### Change in volume per atom, substitution energy and distance to the site's neighbours across gallium-doped crystals that contain palladium

For 7 gallium-doped crystals that contain palladium, we calculated the change in volume per atom, substitution energy and distance to the site's neighbours with PET-OMat-S in UPET 0.3.1, and the results are gathered in the table below.

```
crystal      crystal structure                      defect  change in volume (%)  substitution energy (eV)  mean distance to neighbours (Å)
Co3PdSi4                    R3  Ga-doped, cell of 32 atoms                 3.046                       3.4                            2.684
Pd2Si             antifluorite  Ga-doped, cell of 24 atoms                 0.839                       0.1                            2.545
PdPtGe                   P-62m  Ga-doped, cell of 27 atoms                −0.065                      −0.3                            2.661
Pd2SiGe                 Pmc2_1  Ga-doped, cell of 32 atoms                 0.321                      −0.4                            2.706
Pd2Pt2Si3Ge                 Pm  Ga-doped, cell of 32 atoms                −0.233                      −0.5                            2.672
Fe2CoPd                 P4/mmm  Ga-doped, cell of 32 atoms                 0.398                      −1.0                            2.688
AuPd                      R-3m  Ga-doped, cell of 32 atoms                −0.569                      −1.2                            2.821
```

For the substitution energy, the two extremes are Ga-doped Co3PdSi4, at 3.4 eV, and Ga-doped AuPd, at −1.2 eV. There is a general tendency for the substitution energy to be higher in crystals whose change in volume per atom is larger. Compare Ga-doped Fe2CoPd with Ga-doped PdPtGe. Although the change in volume per atom of Ga-doped Fe2CoPd (0.398 %) is larger than that of Ga-doped PdPtGe (−0.065 %), the substitution energy of Ga-doped Fe2CoPd (−1.0 eV) is lower than that of Ga-doped PdPtGe (−0.3 eV). If we separate out the 4 crystals that contain silicon, their substitution energy averages 0.7 eV. For the rest, the average is −0.8 eV. We treat the defects as neutral, and we take the pure elements as the reservoir for atoms that are added or removed.